For 11 silicon interstitials, the defect formation energy and maximum shift of a host atom were calculated with PBE, using GPAW 26.7.0, and are collected in the table.

| crystal | crystal structure | defect | defect formation energy (eV) | max. shift of a host atom (Å) |
|---|---|---|---|---|
| SiGe4 | R-3m | Si interstitial, cell of 31 atoms | 3.2 | 0.31 |
| Si3Ge4Sn | Amm2 | Si interstitial, cell of 33 atoms | 3.0 | 0.20 |
| SiGe | wurtzite | Si interstitial, cell of 49 atoms | 3.0 | 2.53 |
| SiGe2 | P3m1 | Si interstitial, cell of 37 atoms | 3.5 | 2.26 |
| SiS2 | I-42d | Si interstitial, cell of 31 atoms | 3.1 | 1.01 |
| CaZn2Si2 | Imm2 | Si interstitial, cell of 26 atoms | 2.2 | 1.11 |
| Si3GeSn2 | P3m1 | Si interstitial, cell of 25 atoms | 2.5 | 1.36 |
| CaSi2 | R-3m | Si interstitial, cell of 25 atoms | 2.1 | 1.37 |
| Si3Ge | P2_1/m | Si interstitial, cell of 33 atoms | 3.1 | 0.13 |
| SiAs2 | Pa-3 | Si interstitial, cell of 25 atoms | 1.9 | 1.06 |
| Si2Ge4SnPb | I-4 | Si interstitial, cell of 33 atoms | 2.7 | 0.14 |

Within this set, the maximum shift of a host atom and the defect formation energy vary without a clear connection. Neutral defects are assumed throughout, with energies for atoms exchanged with the pure elements.